Minimum direct gap and effective hole mass: results for crystals that contain hafnium

For 7 crystals that contain hafnium, we calculated minimum direct gap and effective hole mass with optB88-vdW in CP2K. The results are in the table. The structures were relaxed beforehand with r2SCAN+D3(BJ). The mean atomic mass was not computed. It is taken from each formula.

```
crystal            minimum direct gap (eV)  hole mass (mₑ)  mean atomic mass (u)
HfSn2SeS5 (P3m1)                       1.3             0.5                    73
HfS2 (CdI2 type)                       1.9             0.8                    81
ZrHf2Te2S4 (C2/m)                      0.8             0.3                    92
ZrHfSn2S8 (Pm)                         1.3             0.7                    64
Zr2HfS6 (P-3m1)                        1.5             0.8                    61
HfSnS4 (P-3m1)                         1.8             0.9                    71
ZrHf2Se4S2 (Cm)                        1.3             0.3                    92
```

The minimum direct gap and the effective hole mass mostly go together: a larger minimum direct gap usually means a larger effective hole mass. HfS2 and HfSnS4 break the trend. With 1.9 eV, the minimum direct gap of HfS2 is larger than the 1.8 eV of HfSnS4. The effective hole mass of HfS2 is smaller, though: 0.8 mₑ against 0.9 mₑ. The 4 crystals that contain zirconium have a mean effective hole mass of 0.5 mₑ. For the others, the mean is 0.7 mₑ.